# Calculated effective electron mass and effective hole mass of sheets that contain indium

We calculate the effective electron mass and effective hole mass of 6 sheets that contain indium with r2SCAN+D4, using VASP 6.6.1, and collect the results in the table below. We relax the crystal structures with PBE+D3(BJ) before these calculations.

| crystal | form | electron mass (mₑ) | hole mass (mₑ) |
|---|---|---|---|
| InSbSe3 | single layer | 0.153 | 0.379 |
| InSe | 3 layers | 0.159 | 1.506 |
| GaIn3Se4 | 2 layers | 0.169 | 2.400 |
| Ga2In4Se5S | 2 layers | 0.184 | 2.243 |
| In4Se3S | 2 layers | 0.190 | 2.688 |
| In6TeSe4S | single layer | 0.211 | 0.316 |

Of all crystals in the table, In4Se3S has the largest effective hole mass (2.688 mₑ) and In6TeSe4S the smallest (0.316 mₑ). We find no clear link between effective electron mass and effective hole mass in these data.